### Static permittivity, effective hole mass and refractive index computed for crystals that contain barium

We calculate the static permittivity, effective hole mass and refractive index of 10 crystals that contain barium with LDA in VASP, and the following table reports the results.

\begin{tabular}{lrrr}
\hline
crystal & static relative permittivity & hole mass (mₑ) & long-wavelength refractive index \\
\hline
Ba2ZrTiO6 (Fm-3m) & 76 & 1.1 & 2.38 \\
BaCaLi2H6 (Fm-3m) & 59 & 0.3 & 2.37 \\
BaSrTiSnO6 (Pmm2) & 38 & 1.0 & 2.23 \\
BaLiH3 (cubic perovskite) & 13 & 0.3 & 2.34 \\
BaTe (rock salt) & 13 & 0.4 & 2.56 \\
BaCaCl2F2 (P4mm) & 11 & 1.4 & 1.80 \\
BaLiTeF (P4/nmm) & 11 & 0.6 & 2.22 \\
BaS2 (C2/c) & 10 & 1.4 & 2.42 \\
BaHI (P4/nmm) & 9 & 0.7 & 2.24 \\
Ba4I5Cl3 (Pm) & 9 & 0.9 & 2.07 \\
\hline
\end{tabular}

The data reveal no systematic link between the static permittivity and the effective hole mass. The mean effective hole mass is 0.4 mₑ among the 3 crystals that contain lithium and 1.0 mₑ among the others.

Not every crystal in this set is known to be makeable, since calculations of this kind do not decide the question. Some exist only on paper.